## Calculated electron affinity, ionisation energy and band gap for films with (100) faces

We calculated electron affinity, ionisation energy and band gap for 8 films with (100) faces with PBE in SIESTA, and the results are collected in the table below. The geometries were taken as relaxed with LDA, a different method from the one used for these results.

```
crystal,crystal structure,film,electron affinity (eV),ionisation energy (eV),band gap (eV)
HfTiO4(100),P-42_1m,4.7 Å,3.8,7.6,3.8
ZrTiO4(100),P2_1,4.8 Å,4.2,7.1,2.8
CsPbBr3(100),I4/mcm,11.9 Å,3.3,5.5,2.2
LiAgS(100),Cmcm,6.8 Å,2.7,4.8,2.1
In5SbAs2P2(100),I-4m2,8.6 Å,3.7,4.6,0.9
SnPb4Se5(100),I4/mmm,8.5 Å,3.5,4.3,0.8
Sc2InN3(100),C2/m,9.5 Å,3.7,3.9,0.2
Mg3Zn2O5(100),C2/m,17.1 Å,3.6,3.8,0.2
```

In most cases a larger band gap goes along with a higher ionisation energy.